# Band gaps of crystals of space group Fm-3m, as calculated

What you see in the table are the band gaps of 10 crystals of space group Fm-3m, calculated with rSCAN using GPAW. We took the structures as relaxed with PBE and did not relax them again. The mean atomic mass is just the formula's atomic masses averaged, so it is not an output of the calculations.

```
crystal    mean atomic mass (u)  band gap (eV)
Ca3In                      58.8           0.00
Ca3Mg                      36.1           0.00
WPb3S6                     99.8           0.00
Rb2TaNbO6                  54.1           2.07
K2TaNbO6                   44.8           2.16
K2TeCl6                    46.5           2.75
Cs2TeCl6                   67.3           2.96
Cs2CaHgF6                  62.0           4.08
Cs2NaBiF6                  61.2           5.48
Cs2NaInF6                  51.8           6.10
```

Knowing the band gap of a crystal here doesn't let you guess its mean atomic mass. There is no clear pattern between them. Averaged over the 3 crystals that contain fluorine, the band gap is 5.22 eV. Over the remaining crystals it is 1.42 eV.

These results say nothing about whether every crystal here can be made. Some are known only on paper.